Films with (100) faces that contain tin: work function and mean nearest-neighbour distance

The table below lists the work function and mean nearest-neighbour distance of 15 films with (100) faces that contain tin. All values were calculated with PBE in VASP.

```
crystal,crystal structure,film,work function (eV),mean nearest-neighbour distance (Å)
Sc2Ni2Sn(100),P4/mbm,10.7 Å,3.26,2.597
Na2Fe2SnAs(100),–,"8 Å, Sn at the surface",3.51,2.577
LaPdRuSn2(100),I-4m2,8.9 Å,3.70,2.676
Ge4Sn3Pb(100),–,"11 Å, Pb at the surface",3.81,2.764
SnPbTeS(100),Pmmn,6.5 Å,4.00,2.871
Ge2SnBi3(100),–,"9 Å, Ge at the surface",4.24,3.077
Sn4PbSe5(100),I4/mmm,6.5 Å,4.29,2.856
Mn2FeSn(100),Ama2,8.6 Å,4.37,2.582
MgSnO2(100),P4/nmm,4.7 Å,4.42,2.012
NiCu2Sn(100),Ama2,6.5 Å,4.54,2.605
CoNi3Si3Sn(100),–,"8 Å, Sn at the surface",4.60,2.307
Ni2CuSn(100),Ama2,8.6 Å,4.64,2.558
Pd3SiSn2(100),–,"9 Å, Si at the surface",4.67,2.575
HfSnO4(100),Cmmm,3.4 Å,6.13,2.055
IrSnO4(100),Cmmm,6.6 Å,6.15,1.979
```

Crystals with a larger work function tend to have a smaller mean nearest-neighbour distance. The tendency does not hold for Ge2SnBi3(100) compared with Sc2Ni2Sn(100). With 4.24 eV its work function is larger than the 3.26 eV of Sc2Ni2Sn(100), while its mean nearest-neighbour distance of 3.077 Å is larger than 2.597 Å. Likewise, the work function of Sn4PbSe5(100) is larger than that of Na2Fe2SnAs(100), with 4.29 eV against 3.51 eV, while the mean nearest-neighbour distance of Sn4PbSe5(100) is larger, at 2.856 Å against 2.577 Å.